# Defect formation energy and density of states near the Fermi level across a set of point defects in crystals that contain bismuth

Quantum ESPRESSO was used with PBE to calculate defect formation energy and density of states near the Fermi level. The calculations cover 10 point defects in crystals that contain bismuth. The table below gives the results.

```
crystal     crystal structure                                              defect  defect formation energy (eV)  DOS within 0.4 eV of the Fermi level (states/eV per atom)
Lu2AgIrBi2                R3m          Bi vacancy (4-fold site), cell of 23 atoms                          2.85                                                       0.29
CaZn2BiAs                P3m1                   Bi interstitial, cell of 31 atoms                          2.65                                                       0.17
Li5Bi                     R32                        Bi vacancy, cell of 23 atoms                          2.48                                                       0.42
ZnSnBi2                   R3m                        Sn vacancy, cell of 27 atoms                          1.33                                                       0.38
Bi                       R-3m                    H interstitial, cell of 33 atoms                          1.00                                                       0.27
In5Bi                    R-3m         In vacancy (10-fold site), cell of 23 atoms                          0.53                                                       0.45
NaBi                   P4/mmm                        Na vacancy, cell of 31 atoms                          0.38                                                       0.43
TlBi2                  P6/mmm                        Bi vacancy, cell of 35 atoms                          0.38                                                       0.45
Li2ZrRh4Bi               R-3m  Li-on-Rh antisite (14-fold site), cell of 32 atoms                          0.36                                                       0.38
RuBiO3                    R3c                 Bi-on-Ru antisite, cell of 30 atoms                          0.10                                                       0.48
```

Crystals with a higher defect formation energy mostly have a lower density of states near the Fermi level. Compare the In vacancy in In5Bi with the Li-on-Rh antisite in Li2ZrRh4Bi. The defect formation energy is 0.53 eV for the In vacancy in In5Bi and 0.36 eV for the Li-on-Rh antisite in Li2ZrRh4Bi, so it is higher for the In vacancy in In5Bi. The density of states near the Fermi level is 0.45 states/eV per atom for the In vacancy in In5Bi and 0.38 states/eV per atom for the Li-on-Rh antisite in Li2ZrRh4Bi, which is higher for the In vacancy in In5Bi. The defect formation energy is highest for the Bi vacancy in Lu2AgIrBi2 (2.85 eV) and lowest for the Bi-on-Ru antisite in RuBiO3 (0.10 eV). Each defect is neutral. Its energy is computed for exchange of atoms with the pure elements.